Entries: 7 films with (001) faces. For each, maximum atomic spin moment, density of states near the Fermi level and work function as calculated with WC (SIESTA). Relaxation was done separately, with PBEsol.

| crystal | crystal structure | film | max. spin moment of an atom (μB) | DOS within 0.2 eV of the Fermi level (states/eV per atom) | work function (eV) |
|---|---|---|---|---|---|
| MnCu2Sn(001) | Cmcm | 6.5 Å | 4.0 | 0.5 | 4.382 |
| Fe2CoPt(001) | Cmcm | 6.1 Å | 3.2 | 0.8 | 4.750 |
| MnSi(001) | P2_13 | 6.7 Å | 2.9 | 0.6 | 4.214 |
| CoCu(001) | P2/m | 12.1 Å | 1.7 | 0.9 | 5.025 |
| CoNi4(001) | C2/m | 10.5 Å | 1.7 | 1.5 | 4.431 |
| NiPd(001) | C2/m | 4.3 Å | 0.8 | 1.7 | 5.120 |
| Al3Fe2(001) | I4/mmm | 21.4 Å | 0.2 | 0.8 | 3.078 |

In most rows a higher density of states near the Fermi level goes with a larger work function. Al3Fe2(001) and MnCu2Sn(001) go against the trend. Density of states near the Fermi level: 0.8 states/eV per atom and 0.5 states/eV per atom. Work function: 3.078 eV and 4.382 eV, so the work function of Al3Fe2(001) is smaller. Of all entries, NiPd(001) has the highest density of states near the Fermi level and MnCu2Sn(001) the lowest (1.7 states/eV per atom and 0.5 states/eV per atom).